Crystals that contain tellurium: band gaps

The following table gives the band gaps for 17 crystals that contain tellurium. The values are results of PBEsol calculations run in Quantum ESPRESSO. All calculations used structures that had previously been relaxed with PBE. The mean atomic mass is obtained from the formula of each compound and is therefore not an outcome of the calculations.

| crystal | structure | mean atomic mass (u) | band gap (eV) |
|---|---|---|---|
| La2ZnP2Te | P-6m2 | 88.79 | 1.13 |
| K2SnTe3 | Cmce | 96.62 | 0.91 |
| Zn3Te2Se | I-4m2 | 88.39 | 0.84 |
| MgCdTeS | R3m | 74.09 | 0.66 |
| LaAgTeS | P2_1/c | 101.61 | 0.63 |
| ZnCdTe2 | R3m | 108.25 | 0.53 |
| Zn5Te4S | R3m | 86.94 | 0.43 |
| MoTeBr | F-43m | 101.15 | 0.36 |
| Cd5Te4Se | R3m | 115.14 | 0.23 |
| GeSnTeSe | Cm | 99.48 | 0.17 |
| ZnCd3Te2S2 | Pm | 90.24 | 0.00 |
| FeTeS | P2_1/c | 71.83 | 0.00 |
| Fe4Te7S | R3 | 95.72 | 0.00 |
| HgTe | zinc blende | 164.09 | 0.00 |
| Zr2AlAsTe2 | P-4m2 | 89.93 | 0.00 |
| Fe4Te3S5 | R3 | 63.87 | 0.00 |
| AgInTe2 | P-42_1m | 119.47 | 0.00 |

With a mean atomic mass of 88.79 u, La2ZnP2Te is nearly matched by ZnCd3Te2S2 (90.24 u) in this respect, yet the band gap differs markedly, being 1.13 eV for La2ZnP2Te and 0.00 eV for ZnCd3Te2S2. No clear relation between mean atomic mass and band gap can be seen in this table. A comparison of group means shows that the 3 crystals that contain iron average 0.00 eV in band gap, and the others 0.42 eV. Band gaps calculated with PBEsol are usually smaller than measured ones.